## Formation energy and mean nearest-neighbour distance of crystals that contain phosphorus

We report the formation energy and mean nearest-neighbour distance of 6 crystals that contain phosphorus. The values were obtained from MACE-MPA-0+D3(BJ) calculations in MACE.

| crystal | structure | formation energy (eV/atom) | mean nearest-neighbour distance (Å) |
|---|---|---|---|
| Al3In3Sb2AsP3 | P31m | -0.1667 | 2.517 |
| In6AsP5 | Cm | -0.1801 | 2.566 |
| Al2GaIn4P7 | R3m | -0.2945 | 2.430 |
| Al2GaBP4 | Pm | -0.3089 | 2.184 |
| GaAlP2 | Cm | -0.4872 | 2.357 |
| Al7Ga2InP10 | Pm | -0.4978 | 2.364 |

Across the table, the mean nearest-neighbour distance spans from 2.184 Å for Al2GaBP4 up to 2.566 Å for In6AsP5. There is a tendency for the formation energy to be higher where the mean nearest-neighbour distance is larger. The tendency does not hold for Al7Ga2InP10 and Al2GaBP4. Although Al7Ga2InP10 has a larger mean nearest-neighbour distance, 2.364 Å compared with 2.184 Å, its formation energy of -0.4978 eV/atom is lower than the -0.3089 eV/atom of Al2GaBP4.